# Point defects in crystals that contain aluminium: calculated change in volume per atom and distance to the site's neighbours

Table 1 lists the change in volume per atom and distance to the site's neighbours of 13 point defects in crystals that contain aluminium. I calculated all values with PET-OMAD-S in UPET 0.3.1.

| crystal | crystal structure | defect | change in volume (%) | mean distance to neighbours (Å) |
|---|---|---|---|---|
| HfNb3Al2C2 | P3m1 | 25% Ga | -0.35 | 2.9950 |
| AlRu | CsCl type | Ge-doped, cell of 32 atoms | -0.01 | 2.5469 |
| Al7Sb6As | R3m | 3.57% Zn | -0.10 | 2.6006 |
| AlGa3Sb2As2 | P-4m2 | 8.33% Zn | -0.25 | 2.4607 |
| TiAl6Mo | P4/mmm | W-doped, −1.2% biaxial strain in the (001) plane, cell of 32 atoms | -0.55 | 2.7630 |
| Ti2AlN | P6_3/mmc | W-doped, cell of 32 atoms | -0.35 | 2.1220 |
| Al5CuW2 | P4/mmm | In-doped, cell of 32 atoms | 1.31 | 2.8007 |
| AlCu3 | Pmmn | 12.5% Zn | -0.18 | 2.5667 |
| ZrHf3Al2N2 | P3m1 | 25% Ga | -0.43 | 3.0299 |
| ScAl3 | P4/mmm | 4.17% Ge, −1.5% biaxial strain in the (001) plane | 0.11 | 2.8776 |
| Al4CuPt3 | R3 | 25% Cd | 5.23 | 2.7079 |
| Al4CuRu | R-3m | Si-doped, cell of 24 atoms | -1.39 | 2.7361 |
| AlGa4P2N3 | R3m | 11.1% Si | 5.14 | 2.3077 |

- The distance to the site's neighbours ranges from 2.1220 Å for W-doped Ti2AlN to 3.0299 Å for ZrHf3Al2N2 with 25% Ga.
- I see no systematic connection between the change in volume per atom and the distance to the site's neighbours in these data.
- Although the distance to the site's neighbours is almost equal for Al4CuPt3 with 25% Cd (2.7079 Å) and Si-doped Al4CuRu (2.7361 Å), the change in volume per atom is 5.23 % for the former and -1.39 % for the latter.